The table below lists the mean nearest-neighbour distance and surface energy of 10 films that contain iron, calculated with MACE-MPA-0 in MACE.

```
crystal           crystal structure    film  mean nearest-neighbour distance (Å)  surface energy (J/m²)
La2AlFeO6(11-20)                R-3   8.3 Å                                 2.00                   0.94
AlFeCo2(110)                 P4/mmm   6.1 Å                                 2.43                   2.12
GaFe3(111)               Cu3Au type   6.2 Å                                 2.54                   1.74
FePd(11-20)                    R-3m   5.4 Å                                 2.54                   1.65
FeNi2Pd(100)                 I4/mmm   5.4 Å                                 2.53                   2.01
FeCo(110)                 CsCl type  16.1 Å                                 2.45                   2.43
MnFe3NiPt(110)                 P4mm   5.4 Å                                 2.49                   2.24
Fe3Ge(111)               Cu3Au type   6.3 Å                                 2.54                   1.64
FeNi(101)                    P4/mmm   6.2 Å                                 2.49                   2.13
FeSi(001)                     P2_13   8.8 Å                                 2.30                   2.09
```

Knowledge of the mean nearest-neighbour distance of a crystal in this table gives little indication of its surface energy.